**Calculated effective electron mass and maximum zone-centre phonon frequency without LO shift for crystals of three elements**

Here are 17 crystals of three elements. The effective electron mass and maximum zone-centre phonon frequency without LO shift in each row come from PBEsol calculations run in the unnamed plane-wave code.

| crystal | structure | electron mass (mₑ) | max. phonon at Γ, no LO shift (cm⁻¹) |
|---|---|---|---|
| GaIn4P5 | R3m | 0.06 | 357.3 |
| AlIn4P5 | R3m | 0.08 | 431.1 |
| Cd4SeS3 | Pm | 0.10 | 291.3 |
| Mg3ZnO4 | Pm-3m | 0.28 | 511.8 |
| Mg5Zn2O7 | C2/m | 0.31 | 569.7 |
| AlCuSe2 | R-3m | 0.34 | 373.5 |
| Al3InO6 | R-3 | 0.36 | 707.1 |
| Si3SnO8 | C2/m | 0.37 | 869.2 |
| ZrGeO4 | Pmn2_1 | 0.39 | 785.1 |
| Zr2Pb3O7 | I4/mmm | 0.40 | 696.6 |
| Si2N2O | Cmc2_1 | 0.46 | 1052.9 |
| Ba2ClF3 | R3m | 0.49 | 299.1 |
| Sc4In3N7 | C2/m | 0.52 | 602.9 |
| Y2C3N6 | C2/m | 0.78 | 2081.5 |
| Zr3HfO8 | P-42m | 0.79 | 702.9 |
| TiSiO4 | I4_1md | 1.88 | 872.4 |
| Na3NbO8 | I-42m | 2.21 | 904.5 |

Crystals with a higher maximum zone-centre phonon frequency without LO shift mostly have a larger effective electron mass too. Compare Mg5Zn2O7 and Ba2ClF3. The maximum zone-centre phonon frequency without LO shift of Mg5Zn2O7 is higher, 569.7 cm⁻¹ against 299.1 cm⁻¹, but its effective electron mass is smaller: 0.31 mₑ against 0.49 mₑ. Another pair that does not fit is Si3SnO8 and Sc4In3N7. With 869.2 cm⁻¹ against 602.9 cm⁻¹, Si3SnO8 has the higher maximum zone-centre phonon frequency without LO shift. Its effective electron mass, however, is smaller: 0.37 mₑ for Si3SnO8 against 0.52 mₑ for Sc4In3N7.